# Crystals of space group P2_1 that contain oxygen: volume per atom and lattice parameter c

For 8 crystals of space group P2_1 that contain oxygen, volume per atom and lattice parameter c were computed. The method was SevenNet-0+D3(BJ), and the program was SevenNet 0.13.0. The table shows the results. The mean atomic mass follows directly from the formula. It was not calculated.

```
crystal	mean atomic mass (u)	volume per atom (Å³)	c (Å)
YNbO4	40.97	12.22	5.42
YTaO4	55.64	12.00	5.39
SiGeN2O	28.95	12.85	5.38
LuNbO4	55.31	11.69	5.34
LuTaO4	69.99	11.54	5.31
ZrHfO4	55.62	11.65	5.27
ScTaO4	48.32	10.93	5.21
SiGeO4	27.45	15.21	5.09
```

SiGeO4 has the largest volume per atom in the table, 15.21 Å³. The smallest volume per atom belongs to ScTaO4, with 10.93 Å³. A larger volume per atom mostly goes with a lower mean atomic mass.

YTaO4 does not follow this. Its volume per atom is larger than that of ScTaO4, 12.00 Å³ against 10.93 Å³. Yet its mean atomic mass is higher: 55.64 u against 48.32 u. The mean volume per atom is 11.49 Å³ for the 3 crystals that contain tantalum. It is 12.72 Å³ for the rest.